**Table of maximum zone-centre phonon frequency without LO shift and minimum optical phonon frequency for crystals of space group R-3m**

The maximum zone-centre phonon frequency without LO shift and minimum optical phonon frequency in this table were calculated for 9 crystals of space group R-3m with vdW-DF-cx. The calculations were run in SIESTA. Unlike the other columns, the mean atomic mass comes from the formula alone and not from the calculations.

```
crystal  max. phonon at Γ, no LO shift (cm⁻¹)  min. optical phonon at Γ (cm⁻¹)  mean atomic mass (u)
Ca2P                                    256.8                            155.1                  37.0
InAgO2                                  594.0                             77.0                  63.7
Sb2Se3                                  208.1                             57.3                  96.1
Sb2S3                                   289.1                             62.2                  67.9
AgBiO2                                  540.8                             56.0                  87.2
GaCuO2                                  692.8                            106.7                  41.3
C                                      1583.1                            789.5                  12.0
Sb2Te3                                  165.4                             48.9                 125.3
GaInBi2                                 114.8                             48.8                 150.6
```

Where the maximum zone-centre phonon frequency without LO shift is higher, the mean atomic mass is mostly lower. InAgO2 goes against this trend. Its maximum zone-centre phonon frequency without LO shift is higher than that of Ca2P, 594.0 cm⁻¹ against 256.8 cm⁻¹. Yet its mean atomic mass is higher, 63.7 u against 37.0 u. Of all entries, GaInBi2 has the lowest maximum zone-centre phonon frequency without LO shift at 114.8 cm⁻¹, and C the highest at 1583.1 cm⁻¹.